Computed density and volume per atom of crystals that contain vanadium

All 8 crystals that contain vanadium in the table were calculated in the unnamed plane-wave code with PBEsol, and the density and volume per atom given are the resulting values.

| crystal | structure | density (g/cm³) | volume per atom (Å³) |
|---|---|---|---|
| CaVO3 | Pnma | 4.42 | 10.443 |
| TaV2WO8 | Cmm2 | 7.79 | 10.558 |
| NbVIr2O8 | Immm | 8.53 | 10.649 |
| V8N | P4_2/mnm | 6.42 | 12.122 |
| V3Ir | Pm-3n | 10.83 | 13.221 |
| V2CoRhGe2 | Pmn2_1 | 8.54 | 13.258 |
| V5Mo3 | P4/mmm | 8.20 | 13.729 |
| ZrTaV4 | Pmma | 8.63 | 15.256 |

Crystals with a higher density mostly show a larger volume per atom as well, with some exceptions. Comparing V3Ir and V5Mo3 shows an exception. The density is higher for V3Ir (10.83 g/cm³) than for V5Mo3 (8.20 g/cm³). The volume per atom, however, is smaller for V3Ir (13.221 Å³) than for V5Mo3 (13.729 Å³).

For reference, density equals mean atomic mass over volume per atom. If the mass is in u and the volume in Å³, the factor 1.6605 converts the result to g/cm³. NbVIr2O8 and V2CoRhGe2 have almost the same density (8.53 g/cm³ and 8.54 g/cm³), but their volume per atom differs clearly: 10.649 Å³ against 13.258 Å³.

These results say nothing about whether every crystal here can actually be made. Some are known only from calculations.